I ran PBE+D3(BJ) calculations in CP2K 2026.2 for 6 crystals that contain aluminium, and the table gives the resulting transverse speed of sound, density of states near the Fermi level and formation energy.

| crystal | structure | transverse speed of sound (km/s) | DOS within 0.2 eV of the Fermi level (states/eV per atom) | formation energy (eV/atom) |
|---|---|---|---|---|
| Al2PN | P-4m2 | 4.790 | 0.1 | -0.782 |
| AlBSbAs | R3m | 3.443 | 0.2 | 0.067 |
| AlBSbN | R3m | 3.491 | 0.1 | -0.199 |
| BaAlSi | P-6m2 | 3.235 | 0.5 | -0.393 |
| LiAlAg2 | Heusler | 2.428 | 0.3 | -0.283 |
| BaAlGe | P-6m2 | 2.792 | 0.5 | -0.492 |

At the upper end of the transverse speed of sound values is Al2PN with 4.790 km/s. At the lower end is LiAlAg2 with 2.428 km/s. There is a general tendency for the density of states near the Fermi level to be lower in crystals whose transverse speed of sound is higher, with some departures. This does not hold for BaAlSi and LiAlAg2. Although the transverse speed of sound of BaAlSi is higher (3.235 km/s compared with 2.428 km/s), its density of states near the Fermi level is higher (0.5 states/eV per atom compared with 0.3 states/eV per atom).